The band gap, volume per atom and density in this table rest on calculations with HISS+SOC in the unnamed code and cover 9 crystals that contain germanium.

```
crystal,structure,band gap (eV),volume per atom (Å³),density (g/cm³)
GeSn2Te4,C2/m,0.0,30.91,6.30
GeSn2Te3Se,Cm,0.0,30.09,6.09
GeSn2Te2Se2,C2/m,0.0,27.79,6.17
Al4GeSb2Te,I-42m,1.6,27.78,4.12
Al2Ga2GeSb2Te,C2,1.4,27.57,4.80
GeSn2Se4,C2/m,0.0,25.60,5.80
GeSeS,P4/mbm,0.0,20.68,4.92
ZrGe2,Cmcm,0.0,17.88,7.32
GeSn3O8,Cmmm,4.4,11.05,6.97
```

The band gap and the density show no clear relation in this table. Averaged over the 5 crystals that contain tin, the density is 6.27 g/cm³. The remaining crystals average 5.29 g/cm³.

Such calculations do not reveal whether each of these crystals can be made. A few of them exist only on paper.